The table lists the maximum shift of a host atom, outward shift of the neighbours and defect formation energy of 14 point defects in crystals that contain oxygen, all calculated with PBE in VASP 6.6.1.

| crystal | crystal structure | defect | max. shift of a host atom (Å) | mean outward shift of neighbours (Å) | defect formation energy (eV) |
|---|---|---|---|---|---|
| Al2Ga2GeO8 | C2/m | Ge-on-Ga antisite, cell of 26 atoms | 0.07 | 0.03 | 2.42 |
| SrTiO3 | Amm2 | Sr vacancy, cell of 29 atoms | 0.10 | 0.07 | 8.42 |
| RhO2 | P4_2/mnm | Rh vacancy, cell of 23 atoms | 0.11 | 0.08 | 2.30 |
| BaSnO3 | cubic perovskite | Ba vacancy, cell of 39 atoms | 0.12 | 0.12 | 8.54 |
| Mg3Zn2CdO6 | P3m1 | O vacancy (site 6 of 6), cell of 35 atoms | 0.16 | -0.11 | 4.34 |
| RhIrO4 | Cmmm | O vacancy (next to 2 Ir and 1 Rh), cell of 23 atoms | 0.17 | -0.11 | 3.00 |
| LuGaFeO4 | R3m | Fe-on-Lu antisite, cell of 28 atoms | 0.18 | -0.01 | 6.11 |
| AlInO3 | P6_3/mmc | Al vacancy, cell of 29 atoms | 0.28 | 0.22 | 11.35 |
| SiGeSn2O8 | Pmmm | O vacancy (next to 1 Si), cell of 23 atoms | 0.34 | 0.32 | 3.09 |
| TaNbO5 | Pmm2 | O vacancy (site 2 of 7), cell of 27 atoms | 0.36 | 0.09 | 5.64 |
| BaZrO3 | cubic perovskite | Zr-on-Ba antisite, cell of 40 atoms | 0.44 | -0.03 | 3.81 |
| WSiGe2O8 | Immm | O vacancy (next to 2 Ge and 1 W), cell of 23 atoms | 0.70 | -0.13 | 4.11 |
| YNbO4 | P2_1 | Nb vacancy, cell of 23 atoms | 0.88 | 0.30 | 14.34 |
| V2O5 | Pnma | V vacancy (5-fold site), cell of 27 atoms | 1.56 | -1.35 | 3.85 |

The largest maximum shift of a host atom belongs to the V vacancy in V2O5, at 1.56 Å, and the smallest maximum shift of a host atom to the Ge-on-Ga antisite in Al2Ga2GeO8, at 0.07 Å. Plot maximum shift of a host atom against defect formation energy for this set and you get a scatter without an obvious trend.

The defect energies are for neutral defects, with atoms exchanged with the pure elements.